We consider 7 titanium-doped crystals. Their substitution energy and distance to the site's neighbours, given in the table, are results of PBEsol calculations carried out in VASP 6.6.1.

```
crystal    crystal structure                             defect  substitution energy (eV)  mean distance to neighbours (Å)
Zr3HfO8                I-42m         Ti-doped, cell of 24 atoms                       1.5                             1.88
ZrO2                I4_1/amd         Ti-doped, cell of 30 atoms                       1.3                             1.98
YScAl2N4                P2/m         Ti-doped, cell of 32 atoms                       0.7                             2.16
ZrMoN2                 P-6m2         Ti-doped, cell of 36 atoms                      -0.2                             2.23
HfTaNb2C4             P4/mmm         Ti-doped, cell of 32 atoms                      -0.6                             2.23
BiSbSe3                    –  Ti-doped, sheet, cell of 20 atoms                      -1.4                             2.62
Sc                       hcp         Ti-doped, cell of 36 atoms                       0.3                             3.15
```

A general tendency may be observed here: the larger the distance to the site's neighbours, the lower, as a rule, the substitution energy. The tendency does not hold in every case. Compare Ti-doped Sc and Ti-doped HfTaNb2C4: the former has the larger distance to the site's neighbours (3.15 Å against 2.23 Å), but its substitution energy is higher (0.3 eV against -0.6 eV). If we separate the 3 crystals that contain zirconium from the rest, we find a mean substitution energy of 0.9 eV for them and of -0.2 eV for the others.

All defects considered here are neutral. Their energies are given for atoms exchanged with the pure elements.